The table lists the lattice parameter a, formation energy and Young's modulus of 15 crystals with the zinc-blende structure, calculated with LDA in VASP.

| crystal | a (Å) | formation energy (eV/atom) | Young's modulus (GPa) |
|---|---|---|---|
| AlN | 4.3509 | -1.721 | 301.1 |
| CdO | 5.0146 | -1.196 | 44.0 |
| GaN | 4.4607 | -0.806 | 283.4 |
| CdS | 5.7737 | -0.675 | 50.5 |
| ZnSe | 5.5806 | -0.662 | 81.8 |
| BP | 4.4985 | -0.447 | 381.3 |
| GaP | 5.3948 | -0.416 | 138.7 |
| CdTe | 6.4229 | -0.359 | 40.6 |
| GaAs | 5.6110 | -0.319 | 114.0 |
| HfC | 4.9613 | -0.275 | 65.7 |
| InP | 5.8323 | -0.219 | 87.8 |
| InAs | 6.0367 | -0.206 | 71.6 |
| TiC | 4.6519 | -0.124 | 92.6 |
| GeSn | 6.0590 | 0.030 | 82.3 |
| SnC | 5.0007 | 0.776 | 226.1 |

Where the lattice parameter a is larger, the Young's modulus is mostly lower. GaAs and HfC run against this: GaAs has the larger lattice parameter a (5.6110 Å against 4.9613 Å), yet its Young's modulus is higher, 114.0 GPa against 65.7 GPa. InP relative to CdO is a further case. Its lattice parameter a is larger (5.8323 Å and 5.0146 Å respectively), whereas its Young's modulus is higher (87.8 GPa and 44.0 GPa respectively). BP has the highest Young's modulus (381.3 GPa), while CdTe has the lowest Young's modulus (40.6 GPa).